# Computed transverse speed of sound and elastic constant C12 for crystals with the cubic perovskite structure

The table gives the transverse speed of sound and elastic constant C12 of 13 crystals with the cubic perovskite structure, all of which I computed at the SevenNet-0 level using SevenNet.

```
crystal,transverse speed of sound (km/s),C12 (GPa)
KCdF3,2.3,28.97
RbCdBr3,1.6,16.45
CaSnO3,4.1,80.62
TaHgO3,2.4,106.20
CsCdI3,1.3,13.27
TaZnO3,2.7,120.07
CaRuO3,2.8,148.06
CaGeO3,4.7,106.75
CsCdCl3,1.8,21.09
CsCdF3,2.1,34.29
CsTlF3,1.6,24.02
CsTlI3,0.7,7.83
CsCdBr3,1.5,16.83
```

Crystals with a higher elastic constant C12 tend to have a higher transverse speed of sound as well. Compare TaZnO3 and CaSnO3. The elastic constant C12 of TaZnO3 is higher (120.07 GPa against 80.62 GPa), but its transverse speed of sound is lower (2.7 km/s against 4.1 km/s), contrary to the tendency.